The table gives calculated values for 14 crystals that contain carbon. It shows the elastic constant C33, Debye temperature and bulk modulus. We used PET-OMAD-S in UPET 0.3.1 for all of them.

| crystal | structure | C33 (GPa) | elastic Debye temperature (K) | bulk modulus (GPa) |
|---|---|---|---|---|
| YMg2PC | P4mm | 81.5 | 490 | 79.07 |
| In2TeC | R-3m | 122.3 | 241 | 80.21 |
| TiGeSnC | P3m1 | 198.8 | 284 | 89.80 |
| Si4Ge3Pb2C3 | P3m1 | 211.2 | 360 | 90.45 |
| GeSn4C3 | P-4m2 | 145.3 | 342 | 99.39 |
| Zr2Si4Ge3C3 | P3m1 | 143.4 | 325 | 106.18 |
| Sc2PC2 | I4/mmm | 447.5 | 598 | 147.32 |
| Al2CS | R-3m | 362.9 | 852 | 152.51 |
| TiTaVC2 | R3m | 372.0 | 534 | 207.03 |
| HfVMoC2 | R3m | 389.9 | 473 | 222.13 |
| Zr3HfC3N | R3m | 398.8 | 611 | 226.32 |
| HfTaC2 | P4/nmm | 613.4 | 511 | 266.99 |
| TiNbCN | P4/mmm | 599.4 | 731 | 275.13 |
| TaNbC2 | R-3m | 423.7 | 533 | 289.83 |

The elastic constant C33 is highest for HfTaC2, at 613.4 GPa. It is lowest for YMg2PC, at 81.5 GPa. The elastic constant C33 and the bulk modulus tend to rise together. A crystal with a higher elastic constant C33 usually has a higher bulk modulus too.

Sc2PC2 and HfVMoC2 go against this trend. The elastic constant C33 of Sc2PC2 is higher (447.5 GPa against 389.9 GPa). But its bulk modulus is lower (147.32 GPa against 222.13 GPa). One more exception is TiGeSnC compared with Zr2Si4Ge3C3. Its elastic constant C33 is higher, 198.8 GPa against 143.4 GPa. Its bulk modulus is lower, 89.80 GPa against 106.18 GPa.